### Density of states near the Fermi level and volume per atom of crystals of two elements

The table lists the density of states near the Fermi level and volume per atom of 15 crystals of two elements, calculated with r2SCAN in VASP.

```
crystal    structure  DOS within 0.2 eV of the Fermi level (states/eV per atom)  volume per atom (Å³)
Ca2La    cubic Laves                                                        2.5                44.249
V2Se5         I4/mmm                                                        0.7                34.157
YTl        CsCl type                                                        0.6                26.935
Ge5Sn           P3m1                                                        0.0                24.856
BaAl4         I4/mmm                                                        0.3                23.672
NaAu2    cubic Laves                                                        0.2                20.161
ZrAg       CsCl type                                                        1.6                20.138
Ga5Hg          P-6m2                                                        0.4                19.553
NaS        CsCl type                                                        0.9                19.028
VCl        rock salt                                                        0.8                18.987
NbPt       NiAs type                                                        0.9                18.976
Hf3Si2        P4/mbm                                                        0.6                17.891
AgAu2      CdI2 type                                                        0.3                17.450
Cu3Ru          Fm-3m                                                        0.7                12.346
TaO        rock salt                                                        0.6                11.191
```

The volume per atom does not follow the density of states near the Fermi level in any clear way here. The largest volume per atom belongs to Ca2La (44.249 Å³), the smallest to TaO (11.191 Å³).